**Formation energy and band gap for a set of crystals that contain selenium**

Calculations with PBE+D3(BJ) in CP2K 2026.2 were performed for 20 crystals that contain selenium, and the resulting formation energy and band gap are collected in the table below. It should be noted that the mean atomic mass is taken from the formula rather than from the calculations.

| crystal | structure | formation energy (eV/atom) | mean atomic mass (u) | band gap (eV) |
|---|---|---|---|---|
| Al4SeS3 | P-6m2 | -0.8750 | 35.38 | 1.20 |
| K8SeO3 | Pm-3m | -1.0775 | 36.65 | 1.58 |
| Na4SrSe2F2 | P4/mmm | -1.7483 | 41.72 | 1.31 |
| MgZn3Se2S2 | Fmm2 | -0.8963 | 55.31 | 1.78 |
| Mg3TeSe2 | P-3m1 | -1.0792 | 59.74 | 0.22 |
| ZnCdSeS | R3m | -0.7103 | 72.21 | 1.12 |
| GeSe2 | Ibam | -0.1679 | 76.86 | 0.54 |
| AsSe | P-3m1 | -0.1143 | 76.95 | 0.00 |
| AlGa3In4Se6S2 | P3m1 | -0.5532 | 77.09 | 0.52 |
| ZnSnSe2 | R3m | -0.3937 | 85.51 | 0.43 |
| Cd6TeSe2S3 | Cm | -0.5710 | 88.02 | 0.47 |
| Cd2HgSeS2 | P3m1 | -0.4842 | 94.75 | 0.18 |
| GaTlSeS | P-6m2 | -0.3789 | 96.28 | 0.00 |
| GaTlSeS | P3m1 | -0.3681 | 96.28 | 0.15 |
| CdAu2SiSe4 | I-4 | -0.1681 | 106.29 | 0.00 |
| ZnHgTeSe | P3m1 | -0.2450 | 118.14 | 0.00 |
| CdHgTeSe | R3m | -0.2810 | 129.89 | 0.00 |
| CdHgTeSe | Pmm2 | -0.2780 | 129.89 | 0.00 |
| Bi5SbSe6 | P3m1 | -0.3028 | 136.71 | 0.00 |
| Hg6Te3SeS2 | P31m | -0.1699 | 144.12 | 0.00 |

The formation energy ranges from -1.7483 eV/atom for Na4SrSe2F2 to -0.1143 eV/atom for AsSe. For most entries, a higher formation energy is accompanied by a smaller band gap. GeSe2 and GaTlSeS (P-6m2) run against this tendency. Although GeSe2 has the higher formation energy (-0.1679 eV/atom, compared with -0.3789 eV/atom for GaTlSeS (P-6m2)), its band gap of 0.54 eV is larger than the 0.00 eV of GaTlSeS (P-6m2). Another deviation is observed for ZnCdSeS relative to Mg3TeSe2. The formation energy of ZnCdSeS is higher (-0.7103 eV/atom versus -1.0792 eV/atom), whereas the band gap of ZnCdSeS, at 1.12 eV, is larger than that of Mg3TeSe2, at 0.22 eV. A similar formation energy does not imply a similar band gap: K8SeO3 and Mg3TeSe2, at -1.0775 eV/atom and -1.0792 eV/atom, have a band gap of 1.58 eV and 0.22 eV respectively. Band gaps calculated with PBE+D3(BJ) are usually smaller than measured ones.